Computed mean nearest-neighbour distance and density across crystals of space group P6/mmm that contain antimony

We calculate mean nearest-neighbour distance and density for 10 crystals of space group P6/mmm that contain antimony with PBEsol, using VASP, and list them below. The mean atomic mass is not a calculated result. It follows from the formula.

| crystal | mean nearest-neighbour distance (Å) | density (g/cm³) | mean atomic mass (u) |
|---|---|---|---|
| SiSb | 2.78 | 5.634 | 75 |
| Ni3Sn2Sb | 2.61 | 8.780 | 89 |
| ZnSb | 2.76 | 6.806 | 94 |
| GaSb | 2.86 | 6.759 | 96 |
| YSb2 | 3.11 | 7.045 | 111 |
| InSb2 | 3.10 | 7.387 | 119 |
| Sb | 3.06 | 7.252 | 122 |
| BaSb2 | 3.23 | 6.037 | 127 |
| TlSb2 | 3.17 | 8.963 | 149 |
| PbSb | 3.17 | 9.263 | 164 |

Crystals with a larger mean nearest-neighbour distance tend to have a higher mean atomic mass as well. Not every pair follows the rule. The mean nearest-neighbour distance of YSb2 is larger than that of Sb, 3.11 Å against 3.06 Å, yet its mean atomic mass, 111 u, is lower than that of Sb, 122 u. The mean nearest-neighbour distance ranges from 2.61 Å for Ni3Sn2Sb to 3.23 Å for BaSb2.